Calculations with VASP 6.6.1 at the r2SCAN+D3(BJ) level yielded the lattice parameter a, minimum direct gap and effective electron mass reported below for 9 crystals of space group P6_3mc that contain selenium.

| crystal | a (Å) | minimum direct gap (eV) | electron mass (mₑ) |
|---|---|---|---|
| Ga2SeS | 3.666 | 1.786 | 0.47 |
| SnSe2 | 3.821 | 1.030 | 0.30 |
| SnSeS | 3.743 | 1.379 | 0.35 |
| WTeSe | 3.414 | 1.395 | 0.47 |
| GaInTeSe | 4.032 | 0.387 | 0.11 |
| In2TeSe | 4.172 | 0.582 | 0.10 |
| MoTeSe | 3.418 | 1.315 | 0.55 |
| In2SeS | 3.946 | 1.062 | 0.15 |
| GaSe | 3.754 | 1.432 | 0.14 |

Among the crystals in the table, In2TeSe has the largest lattice parameter a (4.172 Å), whereas WTeSe has the smallest (3.414 Å). A smaller effective electron mass is mostly found in crystals whose lattice parameter a is larger. For SnSe2 and GaSe the tendency does not hold. With 3.821 Å, the lattice parameter a of SnSe2 is larger than the 3.754 Å of GaSe, yet its effective electron mass, 0.30 mₑ, is larger than 0.14 mₑ. The lattice parameter a of SnSeS (3.743 Å) is close to that of GaSe (3.754 Å), yet the two differ markedly in effective electron mass, with 0.35 mₑ against 0.14 mₑ.